Crystals that contain gallium compared by density of states near the Fermi level, density and volume per atom

Using VASP at the LAK level, we computed the density of states near the Fermi level, density and volume per atom of 15 crystals that contain gallium. The table collects these results. Mind that the mean atomic mass was not calculated in the same sense as the other columns: it is fixed by the chemical formula.

| crystal | DOS within 0.2 eV of the Fermi level (states/eV per atom) | density (g/cm³) | volume per atom (Å³) | mean atomic mass (u) |
|---|---|---|---|---|
| Ta3Ga (Cmmm) | 0.72 | 14.1 | 18.06 | 153.1 |
| Li2GaIr (F-43m) | 0.27 | 8.5 | 13.46 | 69.0 |
| Ga2SbN (P3m1) | 0.23 | 5.6 | 20.28 | 68.8 |
| GaAlAs2 (R-3m) | 0.49 | 5.3 | 19.24 | 61.6 |
| GaC (P6_3/mmc) | 0.36 | 5.2 | 12.93 | 40.9 |
| Ti4AlGaC2 (P-6m2) | 0.33 | 4.6 | 14.08 | 39.0 |
| Ga2PN (P4/mmm) | 0.40 | 5.6 | 13.64 | 46.1 |
| Li2GaAu (F-43m) | 0.29 | 7.6 | 15.30 | 70.1 |
| YGa2 (P6/mmm) | 0.36 | 5.9 | 21.53 | 76.1 |
| ZrGa3Ir4 (Im-3m) | 0.64 | 14.5 | 15.34 | 133.7 |
| LuGa3 (Cu3Au type) | 0.36 | 8.5 | 18.78 | 96.0 |
| V6GaSi (Pm-3) | 1.59 | 6.1 | 13.65 | 50.4 |
| Ga3Pt2 (P-3m1) | 0.21 | 11.8 | 16.88 | 119.9 |
| GaRu (CsCl type) | 0.90 | 10.1 | 14.07 | 85.4 |
| YGa3 (Cu3Au type) | 0.39 | 6.1 | 20.25 | 74.5 |

Sorting the crystals by density does not bring any order into the density of states near the Fermi level. No crystal in the table exceeds V6GaSi in density of states near the Fermi level (1.59 states/eV per atom), and none falls below Ga3Pt2 (0.21 states/eV per atom).